The table below lists the longitudinal speed of sound, mean nearest-neighbour distance and electron mean free path at 300 K of 6 crystals of four elements, all calculated with PBEsol in the unnamed plane-wave code.

\begin{tabular}{lrrrr}
\hline
crystal & structure & longitudinal speed of sound (km/s) & mean nearest-neighbour distance (Å) & electron mean free path at 300 K (nm) \\
\hline
Ta2Nb2CN3 & P3m1 & 7.3 & 2.18 & 2.4 \\
Zr2TiNiSi4 & Pm & 5.9 & 2.49 & 3.3 \\
TiNbCN & I4\_1md & 9.2 & 2.13 & 4.5 \\
Ta2V2CN & P3m1 & 6.2 & 2.06 & 6.4 \\
Ta2WMoP4 & Pmm2 & 6.2 & 2.47 & 7.9 \\
NbAlCuAg & P4mm & 5.4 & 2.63 & 14.5 \\
\hline
\end{tabular}

At one end of the range is NbAlCuAg, whose mean nearest-neighbour distance is largest in the table at 2.63 Å, and at the other end is Ta2V2CN, whose mean nearest-neighbour distance is smallest, at 2.06 Å. If you sort the table by mean nearest-neighbour distance, you will find that a larger mean nearest-neighbour distance generally means a lower longitudinal speed of sound. One exception is worth pointing out: Ta2Nb2CN3 has a larger mean nearest-neighbour distance than Ta2V2CN (2.18 Å against 2.06 Å), but its longitudinal speed of sound is higher, 7.3 km/s compared with 6.2 km/s.